# Table of volume per atom, formation energy and density for crystals that contain silicon

Below are the volume per atom, formation energy and density of 11 crystals that contain silicon. The calculations used PBEsol as implemented in GPAW. Mean atomic masses need no calculation of the kind above. They are read off the chemical formula.

```
crystal        structure  mean atomic mass (u)  volume per atom (Å³)  formation energy (eV/atom)  density (g/cm³)
CoNiPd2Si2Sn2         Pm                    78                 15.63                       -0.35              8.3
Si4GePb             Imm2                    65                 23.25                        0.21              4.7
FeRhSi             P-62m                    62                 12.93                       -0.47              8.0
YZnSi              P-62m                    61                 18.52                       -0.59              5.5
Cs2SiCl6           Fm-3m                    56                 28.99                       -1.66              3.2
BaSrSi4             P2/m                    56                 23.82                       -0.41              3.9
Ti3MoSi3Ge          Pmm2                    50                 14.53                       -0.47              5.7
ScZrNi4Si4          Cmmm                    48                 13.50                       -0.87              5.9
Ti4Si3Ge            Pmmm                    44                 14.50                       -0.59              5.0
Si2GeC             I-42d                    35                 14.92                        0.12              3.9
SiGe2SnO8           Pmm2                    35                  9.76                       -1.93              6.0
```

The density ranges from 3.2 g/cm³ for Cs2SiCl6 to 8.3 g/cm³ for CoNiPd2Si2Sn2. Crystals with a higher density mostly have a smaller volume per atom.

CoNiPd2Si2Sn2 and ScZrNi4Si4 run counter to this tendency. The density of CoNiPd2Si2Sn2 (8.3 g/cm³) exceeds that of ScZrNi4Si4 (5.9 g/cm³), whereas the volume per atom of CoNiPd2Si2Sn2 (15.63 Å³) is larger than that of ScZrNi4Si4 (13.50 Å³). Comparing CoNiPd2Si2Sn2 with ScZrNi4Si4, the volume per atom points to a lower density for CoNiPd2Si2Sn2. The heavier atoms of CoNiPd2Si2Sn2, 78 u on average against 48 u, reverse this and make CoNiPd2Si2Sn2 the denser crystal.